## Screening of crystals that contain hafnium: formation energy and maximum zone-centre phonon frequency without LO shift

The 9 crystals that contain hafnium considered here were each calculated with PBE, using Quantum ESPRESSO, and their formation energy and maximum zone-centre phonon frequency without LO shift are collected in the table.

| crystal | structure | formation energy (eV/atom) | max. phonon at Γ, no LO shift (cm⁻¹) |
|---|---|---|---|
| HfNiF6 | Fm-3m | −3.013 | 648.49 |
| SrHf2PbO6 | P4/mmm | −2.938 | 753.96 |
| BaHfAl2O6 | P4/mmm | −2.809 | 847.40 |
| Zr2HfN3 | P-3m1 | −1.750 | 509.34 |
| HfTi2CN2 | P-3m1 | −1.478 | 605.35 |
| Zr3HfS8 | P-4m2 | −1.347 | 364.39 |
| Hf2NiPtGe2 | P-4m2 | −0.835 | 234.09 |
| HfNiPb | half-Heusler | −0.303 | 204.08 |
| Hf2Cd | I4/mmm | −0.088 | 144.06 |

With a formation energy of −0.088 eV/atom, Hf2Cd stands at the top of the set. HfNiF6 stands at the bottom, with −3.013 eV/atom. An inverse relation between formation energy and maximum zone-centre phonon frequency without LO shift is apparent. Crystals whose formation energy is higher generally have a lower maximum zone-centre phonon frequency without LO shift, though not in every case. BaHfAl2O6 and HfNiF6 go against this tendency. BaHfAl2O6 has the higher formation energy of the two (−2.809 eV/atom against −3.013 eV/atom). Yet its maximum zone-centre phonon frequency without LO shift is higher: 847.40 cm⁻¹ against 648.49 cm⁻¹.